## Table of effective hole mass and minimum direct gap, crystals of three elements

The table below lists the effective hole mass and minimum direct gap of 9 crystals of three elements, calculated with r2SCAN+D3(BJ) in GPAW. Prior to these calculations, all structures had been relaxed using PBE+D3(BJ).

```
crystal          hole mass (mₑ)  minimum direct gap (eV)
Sn3SeS5 (P3m1)            0.595                      1.6
HgPbTe2 (R3m)             0.351                      0.8
Ga7InSe8 (P3m1)           0.259                      1.1
GaInS2 (Pm)               0.369                      1.4
Li2MgO2 (P-3m1)           1.278                      6.1
BiIO (P4/nmm)             0.641                      2.2
AuSbO2 (P4mm)             0.567                      0.9
Cs3HI2 (P4/mmm)           2.320                      3.4
GaIn3Se4 (Pm)             0.199                      0.7
```

The effective hole mass ranges from 0.199 mₑ for GaIn3Se4 to 2.320 mₑ for Cs3HI2. There is a general tendency for the minimum direct gap to be larger in crystals whose effective hole mass is larger. The tendency does not hold for HgPbTe2 and Ga7InSe8. Although the effective hole mass of HgPbTe2 is larger (0.351 mₑ, compared with 0.259 mₑ), its minimum direct gap of 0.8 eV is smaller than the 1.1 eV of Ga7InSe8. Taking the 3 crystals that contain indium as a group gives a mean effective hole mass of 0.276 mₑ, compared with 0.959 mₑ for the rest of the table.